Calculations with PBE+D3(BJ), performed in VASP, provide the product of resistivity and mean free path and minimum optical phonon frequency of the 18 crystals of two elements gathered in the following table.

```
crystal            resistivity × mean free path (×10⁻¹⁶ Ω m²)  min. optical phonon at Γ (cm⁻¹)
LaH2 (fluorite)                                        16.826                              834
FeS (P4/nmm)                                           18.553                              257
VS2 (CdI2 type)                                        12.138                              256
NbS2 (CdI2 type)                                       12.777                              233
TaS2 (R-3m)                                            13.488                              225
Ca2N (R-3m)                                            31.040                              171
PtSe2 (CdI2 type)                                      28.084                              160
Ca2P (R-3m)                                            31.715                              159
TaSe2 (CdI2 type)                                      14.099                              156
TaSe2 (R-3m)                                           14.280                              154
NbSe2 (R-3m)                                           13.999                              147
TiSe2 (CdI2 type)                                      30.572                              140
IrTe2 (CdI2 type)                                      12.337                              123
NbTe2 (CdI2 type)                                      15.476                              113
TaTe2 (R-3m)                                           14.732                              110
TiTe2 (CdI2 type)                                      20.475                              102
GaAg (WC type)                                         10.426                               83
LaI2 (I4/mmm)                                          37.498                               74
```

Within this table, the minimum optical phonon frequency and the product of resistivity and mean free path show no clear relation to each other. Consider Ca2P and TaSe2 (CdI2 type): their minimum optical phonon frequencies nearly coincide (159 cm⁻¹ and 156 cm⁻¹), whereas the product of resistivity and mean free path is 31.715 ×10⁻¹⁶ Ω m² for the former and 14.099 ×10⁻¹⁶ Ω m² for the latter.